# Computed change in volume per atom and distance to the site's neighbours of point defects in crystals that contain gold

We calculated change in volume per atom and distance to the site's neighbours for 7 point defects in crystals that contain gold with PBE in CP2K 2026.2, and the results are collected in the table below.

```
crystal,crystal structure,defect,change in volume (%),mean distance to neighbours (Å)
ZnAu5Pt6,P-6m2,20% Ag,-0.24,2.864
AuSb2,Pa-3,"Pt-doped, cell of 24 atoms",-1.18,2.753
Au2Pb,cubic Laves,"Sb-doped, cell of 24 atoms",-0.45,3.381
Cu3Au,P-6m2,25% Pt,-1.15,2.733
Au2O3,Fdd2,16.7% N,1.37,1.971
AuPd,R-3m,"25% Pt, +1% biaxial strain in the (0001) plane",-1.12,2.845
CuAuSn2,P3m1,11.1% Li,-0.55,2.844
```

Of all the crystals listed, Au2O3 with 16.7% N has the largest change in volume per atom (1.37 %) and Pt-doped AuSb2 the smallest (-1.18 %). There is no obvious pattern connecting distance to the site's neighbours with change in volume per atom in the table.